### Crystals of space group P-4m2 and their band gap and effective hole mass

The band gap and effective hole mass given below for 7 crystals of space group P-4m2 were obtained from WC calculations performed with FLEUR. The crystal structures had previously been relaxed with PBE.

| crystal | band gap (eV) | hole mass (mₑ) |
|---|---|---|
| Zn2SeS | 1.33 | 0.27 |
| Ti2PdPtSiGe | 0.82 | 0.79 |
| MgZnO2 | 1.80 | 0.79 |
| MgZnTe2 | 1.36 | 0.27 |
| Ti2Pt2SiGe | 0.85 | 0.69 |
| Si11Ge | 0.45 | 0.21 |
| Al2PN | 1.29 | 0.48 |

We find no consistent trend linking the effective hole mass to the band gap among the entries listed. The values of band gap span the interval between 0.45 eV, for Si11Ge, and 1.80 eV, for MgZnO2. Of the crystals listed, 3 contain germanium. Their band gap averages 0.71 eV, whereas the remaining crystals average 1.45 eV.